In this exercise we examine 11 crystals that contain aluminium. The table reports their Poisson's ratio and minimum optical phonon frequency, each calculated with SevenNet-l3i5 as implemented in SevenNet 0.13.0.

| crystal | structure | Poisson's ratio | min. optical phonon at Γ (cm⁻¹) |
|---|---|---|---|
| AlGa3Ag4Se8 | C2 | 0.359 | 32.39 |
| AlInCu2Se4 | P-3m1 | 0.383 | 13.89 |
| Sc2AlIn3N6 | P2/m | 0.286 | 97.12 |
| AlW6Si | Pm-3 | 0.356 | 89.60 |
| AlGa3In2P6 | P3m1 | 0.262 | 40.65 |
| Ti2TaNbAl12 | Pmmm | 0.369 | 98.82 |
| AlFe3Ni3Sb | Amm2 | 0.367 | 85.27 |
| TaAlN2 | P-3m1 | 0.251 | 117.01 |
| AlGa6N7 | C2/m | 0.304 | 83.86 |
| TiAl2W3C2 | P3m1 | 0.343 | 41.19 |
| AlCoCuIr | I-4m2 | 0.401 | 121.07 |

The highest minimum optical phonon frequency in the table belongs to AlCoCuIr (121.07 cm⁻¹), the lowest to AlInCu2Se4 (13.89 cm⁻¹). In this table, the Poisson's ratio and the minimum optical phonon frequency show no clear relation to each other. Although the Poisson's ratio of AlGa3Ag4Se8, 0.359, is close to that of AlW6Si, 0.356, their minimum optical phonon frequencies differ clearly: 32.39 cm⁻¹ against 89.60 cm⁻¹. Calculations of this kind leave open whether every one of these crystals can be made, and some of them exist only on paper.